# Calculated values of band gap and ionisation energy for films with (001) faces

Calculations with PBE, carried out in CP2K, gave the band gap and ionisation energy of 12 films with (001) faces shown in the table.

```
crystal	crystal structure	film	band gap (eV)	ionisation energy (eV)
Ge(001)	diamond	4.3 Å, H-capped	2.042	5.445
SiGeO4(001)	P2_1/c	7.1 Å	2.978	7.142
HfO2(001)	–	8 Å, O at the surface	4.337	7.371
Hf3S2O4(001)	–	8 Å, S at the surface	1.746	6.765
Al2Ge2O7(001)	C2/c	13.7 Å	3.176	7.853
ZnP2(001)	P2_1/c	11.2 Å	0.350	5.222
SiO2(001)	P4_12_12	7.1 Å	3.440	8.168
SiGe2Sn(001)	C2/m	7.1 Å, H-capped	0.993	4.758
Si(001)	diamond	4.1 Å, H-capped	2.409	5.709
AgCl(001)	rock salt	8.4 Å	1.107	5.593
ZrO2(001)	P2_1/c	5.3 Å	3.928	7.094
Si3Ge(001)	P2/m	20.3 Å, H-capped	0.717	4.414
```

When the crystals were compared pairwise, the one with the larger band gap usually also had the higher ionisation energy. Compared with SiO2(001), HfO2(001) had a larger band gap (4.337 eV against 3.440 eV) but a lower ionisation energy (7.371 eV against 8.168 eV), contrary to the trend. The 6 crystals that contain oxygen had a mean ionisation energy of 7.399 eV, compared with 5.190 eV for the remainder.